Here are maximum zone-centre phonon frequency without LO shift, effective electron mass, volume per atom and density for 10 crystals of two elements. All values come from PBE calculations run in VASP.

```
crystal           max. phonon at Γ, no LO shift (cm⁻¹)  electron mass (mₑ)  volume per atom (Å³)  density (g/cm³)
ZrO2 (Pbcn)                                     742.00                1.45                  12.7              5.4
Y2O3 (Pbcn)                                     550.72                1.22                  14.3              5.2
OsP2 (Pnnm)                                     523.58                0.81                  15.0              9.3
HfC (P6_3mc)                                    653.70                0.40                  15.7             10.1
CdF2 (Pbcn)                                     426.61                0.42                  15.7              5.3
SiO2 (C222_1)                                  1220.42                0.55                  15.8              2.1
SnC (P6_3mc)                                    625.72                0.07                  16.4              6.6
InF3 (ReO3 type)                                515.70                0.40                  18.4              3.9
InS (Pnnm)                                      318.71                0.41                  26.1              4.7
LiI (NiAs type)                                 327.43                0.30                  27.1              4.1
```

Of all crystals in the table, ZrO2 has the largest effective electron mass (1.45 mₑ) and SnC the smallest effective electron mass (0.07 mₑ). Effective electron mass and volume per atom tend to move in opposite directions here: where the effective electron mass is larger, the volume per atom is mostly smaller. Compare InS with SnC: effective electron mass is 0.41 mₑ and 0.07 mₑ, volume per atom is 26.1 Å³ and 16.4 Å³. So InS has the larger effective electron mass but the larger volume per atom. On average, the effective electron mass is 1.07 mₑ for the 3 crystals that contain oxygen and 0.40 mₑ for the others.